We calculated the band gap, effective electron mass and mean nearest-neighbour distance of 13 crystals of 5 elements with PBEsol, running the calculations in the unnamed plane-wave code. The table gathers the results. Note the difference in origin: the mean atomic mass follows from the formula, not from the calculations.

```
crystal	structure	band gap (eV)	electron mass (mₑ)	mean atomic mass (u)	mean nearest-neighbour distance (Å)
Sc2AlGaSiO8	Cm	3.585	0.906	26.36	1.865
Na2LiTaSe3S	Cm	2.707	1.639	62.86	2.478
RbLiTaNbO6	R3m	2.592	0.795	46.23	1.997
Ba3SrZr2Sn2O12	I4mm	2.456	0.317	55.57	2.223
BaSrHfTiO6	P4_2/mmc	2.421	0.614	54.73	2.154
Ag2SeC2SN2	Pm	1.902	0.500	47.35	1.557
CaMgGaAgSe4	I-4	1.345	0.164	69.73	2.514
Al2GaInS5O	P1	1.285	0.203	41.48	2.154
MgScGaSnN4	Pm	1.226	0.220	39.22	2.013
MgZnSiGeP4	I-4	1.213	0.453	39.29	2.313
MgCd3SiSnO8	R3m	0.924	0.227	45.45	1.921
Sr2Ca2BiSbO	I4mm	0.704	0.162	86.02	2.757
Al2GaIn3As3P3	Cm	0.489	0.067	65.49	2.469
```

A crystal with a larger effective electron mass will, more often than not, also have a larger band gap. The trend breaks for MgZnSiGeP4 and CaMgGaAgSe4: MgZnSiGeP4 has a larger effective electron mass (0.453 mₑ, against 0.164 mₑ for CaMgGaAgSe4), but the band gap of MgZnSiGeP4 is smaller, at 1.213 eV against 1.345 eV. A second case worth looking at involves Ag2SeC2SN2 and Ba3SrZr2Sn2O12. Here Ag2SeC2SN2 has the larger effective electron mass, with 0.500 mₑ against 0.317 mₑ for Ba3SrZr2Sn2O12. Its band gap, however, is smaller, at 1.902 eV compared with 2.456 eV for Ba3SrZr2Sn2O12. The largest band gap belongs to Sc2AlGaSiO8 (3.585 eV), the smallest to Al2GaIn3As3P3 (0.489 eV). Calculations with PBEsol usually underestimate band gaps compared with measurements. These calculations do not settle whether all of the crystals can be made. Some of them have so far only been studied on paper.